### The volume per atom and density of states near the Fermi level of crystals of space group Pmm2

We consider here 11 crystals of space group Pmm2, whose volume per atom and density of states near the Fermi level were computed with PBEsol in VASP and are listed in the table that follows. It should be borne in mind that the mean atomic mass follows from the formula rather than from the calculations.

```
crystal     mean atomic mass (u)  volume per atom (Å³)  DOS within 0.2 eV of the Fermi level (states/eV per atom)
AlBPN                         21                  11.1                                                       0.16
CrMoC2                        43                   9.2                                                       0.28
Cu6SiSn                       66                  12.7                                                       0.24
Sc2GaAuGe2                    84                  17.6                                                       0.46
ZrHf2WSi4                     93                  16.7                                                       0.50
Ta3NbSi4                      94                  15.6                                                       0.36
CuAg5Ge2                      94                  16.1                                                       0.26
Ag6SnSb                      111                  18.4                                                       0.23
In3Ag3Sn2                    113                  22.4                                                       0.36
Ag3Ir                        129                  15.8                                                       0.74
InAgAu2                      154                  18.0                                                       0.26
```

The volume per atom is largest for In3Ag3Sn2, with 22.4 Å³, and smallest for CrMoC2, with 9.2 Å³. The mean atomic mass and the volume per atom broadly rise together: where the one is higher, the other is usually larger as well. The tendency does not hold for Ag3Ir and Sc2GaAuGe2. Although the mean atomic mass of Ag3Ir is higher (129 u as against 84 u), its volume per atom of 15.8 Å³ is smaller than the 17.6 Å³ of Sc2GaAuGe2. For the other crystals the mean volume per atom is 13.8 Å³, while for the 5 that contain silver it is 18.1 Å³.